Computed work function and density of states near the Fermi level for films with (100) faces

For this numerical experiment the work function and density of states near the Fermi level of 10 films with (100) faces were calculated with PBEsol, using VASP, and the results are collected in the following table.

| crystal | crystal structure | film | work function (eV) | DOS within 0.2 eV of the Fermi level (states/eV per atom) |
|---|---|---|---|---|
| AlCo3Cu5(100) | – | 8 Å, Co at the surface | 4.55 | 1.13 |
| TaW(100) | Cmmm | 11.2 Å | 4.12 | 1.09 |
| CaCo2Si2(100) | I4/mmm | 11.5 Å | 4.14 | 0.59 |
| Ta3Ga2(100) | P4/mbm | 13.7 Å | 4.45 | 0.58 |
| Ir2RuSi6(100) | I4/mmm | 5.9 Å | 4.81 | 0.52 |
| Nb3CN2(100) | C2/m | 9.4 Å | 3.90 | 0.48 |
| Nb4CN2(100) | I-4m2 | 10.9 Å | 3.49 | 0.47 |
| InAg(100) | – | 7 Å, In at the surface | 4.25 | 0.40 |
| WO2(100) | – | 10 Å, O at the surface | 5.97 | 0.38 |
| Rb4K11Ba6Sb9(100) | – | 9 Å, Rb at the surface | 2.41 | 0.25 |

Sorting the crystals by density of states near the Fermi level does not bring their work function into any recognizable order. The density of states near the Fermi level spans a range from 0.25 states/eV per atom for Rb4K11Ba6Sb9(100) up to 1.13 states/eV per atom for AlCo3Cu5(100).